Crystals of space group Fmmm and their calculated shear modulus and mean nearest-neighbour distance

The table lists the shear modulus and mean nearest-neighbour distance of 15 crystals of space group Fmmm. All values were calculated with MACE-MPA-0 in MACE.

| crystal | shear modulus (GPa) | mean nearest-neighbour distance (Å) |
|---|---|---|
| Sr3CaAs2H2 | 24.9 | 2.6585 |
| SrCa3As2H2 | 28.9 | 2.5651 |
| ScTaFe | 35.9 | 2.6221 |
| AgW2 | 41.0 | 2.7166 |
| Ti4Si3Ge | 42.5 | 2.6079 |
| Ti2Nb2CoRu3 | 48.2 | 2.6864 |
| Al2Co3Ag3 | 53.5 | 2.6956 |
| Ba2Hf2S3O3 | 54.8 | 2.4347 |
| Al2Co3Au3 | 57.1 | 2.7149 |
| Al2Co3Cu3 | 66.9 | 2.5103 |
| AlW2 | 83.2 | 2.6580 |
| Cr2Pd3Pt3 | 90.5 | 2.7711 |
| Ta2Mo3 | 93.0 | 2.7248 |
| Y2Sc4AlInN8 | 118.8 | 2.2293 |
| Cr2Mo5 | 119.6 | 2.6065 |

No crystal in the table has a shear modulus above that of Cr2Mo5, which is 119.6 GPa. None has a shear modulus below that of Sr3CaAs2H2, which is 24.9 GPa. In this table, the shear modulus and the mean nearest-neighbour distance show no clear relation. In the series Al2Co3Cu3 66.9 GPa, Al2Co3Ag3 53.5 GPa, Al2Co3Au3 57.1 GPa, one element is replaced by the next one down its group. The shear modulus shows no steady trend along the series.